14 crystals that contain platinum, each with its maximum atomic spin moment, maximum atomic orbital moment and density of states near the Fermi level. The numbers come from my PBEsol+SOC calculations in VASP 6.6.1. I relaxed all crystal structures with PBEsol before these calculations.

| crystal | structure | max. spin moment of an atom (μB) | max. orbital moment of an atom (μB) | DOS within 0.2 eV of the Fermi level (states/eV per atom) |
|---|---|---|---|---|
| FeCo2Pt | P4/mmm | 2.706 | 0.07 | 1.05 |
| CoCuPdPt | Pmmm | 1.934 | 0.17 | 1.34 |
| FePt | P4/mmm | 2.834 | 0.06 | 0.68 |
| FeCoPdPt | Pmmm | 2.970 | 0.09 | 0.75 |
| FeCoNiPt | Pmmm | 2.827 | 0.08 | 0.74 |
| Co2NiPt | P4/mmm | 1.737 | 0.09 | 1.05 |
| CoPdPtRu | Pmmm | 1.561 | 0.09 | 1.51 |
| Co7Pt | Fm-3m | 1.764 | 0.08 | 1.15 |
| CoPt | P4/mmm | 1.792 | 0.09 | 1.16 |
| Ni2Pt | CdI2 type | 0.702 | 0.06 | 1.58 |
| CoPt3 | Cu3Au type | 1.845 | 0.06 | 1.38 |
| Ni3Pt | Cu3Au type | 0.634 | 0.10 | 1.67 |
| Mn2PdPt | Pmmm | 3.810 | 0.07 | 0.49 |
| Co3Pt2 | P-3m1 | 1.812 | 0.10 | 0.97 |

The density of states near the Fermi level ranges from 0.49 states/eV per atom for Mn2PdPt to 1.67 states/eV per atom for Ni3Pt. Crystals with a higher density of states near the Fermi level mostly have a smaller maximum atomic spin moment. CoPt3 and Co2NiPt go against this. CoPt3 has the higher density of states near the Fermi level (1.38 states/eV per atom against 1.05 states/eV per atom), yet its maximum atomic spin moment is larger: 1.845 μB against 1.737 μB. Averaged over the 4 crystals that contain iron, the density of states near the Fermi level is 0.81 states/eV per atom. For the others it is 1.23 states/eV per atom.